The table gives calculated values of the band gap and formation energy for 8 crystals that contain phosphorus. The calculations were done in ABINIT 10.8.3 with PBEsol. Measured band gaps are usually larger than the ones calculated with PBEsol.

| crystal | structure | band gap (eV) | formation energy (eV/atom) |
|---|---|---|---|
| In2BP3 | P3m1 | 0.0 | 0.11 |
| InP3 | R-3m | 0.0 | -0.10 |
| In3SbAsP | P3m1 | 0.0 | -0.12 |
| Ga3In3AsP5 | Cm | 0.5 | -0.26 |
| Ga6SbP5 | P3m1 | 0.0 | -0.30 |
| AlGaAsP | Pmc2_1 | 1.3 | -0.42 |
| ScAlGa2P4 | I2_12_12_1 | 1.3 | -0.53 |
| CaBe2P2 | P-3m1 | 0.6 | -0.77 |

The highest formation energy is found for In2BP3 and the lowest for CaBe2P2, with values of 0.11 eV/atom and -0.77 eV/atom. When the crystals are compared, those with a higher formation energy usually show a smaller band gap, though there may be exceptions. AlGaAsP departs from this tendency: its formation energy is higher than that of CaBe2P2 (-0.42 eV/atom against -0.77 eV/atom), yet its band gap is larger (1.3 eV against 0.6 eV). Taking only the 4 crystals that contain indium, the mean formation energy comes out as -0.09 eV/atom, compared with -0.51 eV/atom for the remaining ones.